A comparison of densities of states near the Fermi level in crystals of space group P3m1

For this report, 17 crystals of space group P3m1 were studied. Their densities of states near the Fermi level, as calculated with WC in SIESTA, are shown in the table. The crystal structures used here had been relaxed beforehand with a different method, PBEsol. The column with the mean atomic mass follows from the formula alone and is not a calculated result.

| crystal | mean atomic mass (u) | DOS within 0.2 eV of the Fermi level (states/eV per atom) |
|---|---|---|
| RuRe | 143.64 | 0.755 |
| AuPd2Sn2 | 129.45 | 0.319 |
| WMoC | 97.27 | 0.456 |
| Ge2Sn | 87.99 | 0.056 |
| CoRu | 80.00 | 1.008 |
| Co3Cu4Pt | 78.26 | 0.627 |
| CdSnP2 | 73.27 | 0.149 |
| GaCuSe2 | 72.80 | 0.144 |
| AlWPC | 63.45 | 0.534 |
| ZrHfTiN3 | 59.93 | 0.329 |
| AlWCO | 59.71 | 0.425 |
| AlWCN | 59.21 | 0.242 |
| TiMoC | 51.94 | 0.638 |
| AlGa2AsN2 | 44.89 | 0.150 |
| GaCuO2 | 41.32 | 0.410 |
| NbSi4Ge2C3 | 38.65 | 0.380 |
| Ti2NbCN2 | 38.11 | 0.374 |

The density of states near the Fermi level ranges from 0.056 states/eV per atom for Ge2Sn up to 1.008 states/eV per atom for CoRu. In this table, there is no clear relation between the mean atomic mass and the density of states near the Fermi level.